Results for crystals of three elements: linear thermal expansion coefficient at 300 K, volume per atom and longitudinal speed of sound

PET-OMAD-S calculations in UPET 0.3.1 give the linear thermal expansion coefficient at 300 K, volume per atom and longitudinal speed of sound shown below for 13 crystals of three elements.

| crystal | structure | linear thermal expansion at 300 K (×10⁻⁶/K) | volume per atom (Å³) | longitudinal speed of sound (km/s) |
|---|---|---|---|---|
| RuOs3Si4 | Im-3m | 8.56 | 12.6 | 5.9 |
| Ba2HfO4 | I4/mmm | 9.39 | 16.4 | 5.1 |
| Sc3GaO | Pm-3m | 12.53 | 15.9 | 6.4 |
| Al3InSb4 | P-4m2 | 2.69 | 30.4 | 4.2 |
| LuTi3H8 | Pm-3m | 8.83 | 7.7 | 5.0 |
| SrCaF4 | P4/mmm | 19.21 | 14.6 | 5.8 |
| Ta2VB6 | R-3m | 6.98 | 8.6 | 7.2 |
| SrWS4 | I4_1/a | 15.57 | 25.1 | 3.5 |
| YPtBi | half-Heusler | 11.48 | 24.5 | 3.7 |
| PbSnS2 | R-3m | 28.71 | 24.6 | 3.7 |
| Zn4Se3O | P-43m | 6.93 | 19.3 | 4.6 |
| Sc3InO | Pm-3m | 10.85 | 16.9 | 5.9 |
| Zn3CdS4 | Cm | 5.91 | 20.5 | 5.0 |

Broadly, a crystal with a higher longitudinal speed of sound has a smaller volume per atom. This does not hold for Sc3GaO and LuTi3H8. Although Sc3GaO has the higher longitudinal speed of sound (6.4 km/s against 5.0 km/s), its volume per atom of 15.9 Å³ is larger than the 7.7 Å³ of LuTi3H8. Mean longitudinal speed of sound: 4.1 km/s for the 3 crystals that contain sulfur, 5.4 km/s for the others. Ta2VB6 shows the highest longitudinal speed of sound here (7.2 km/s), while SrWS4 shows the lowest (3.5 km/s).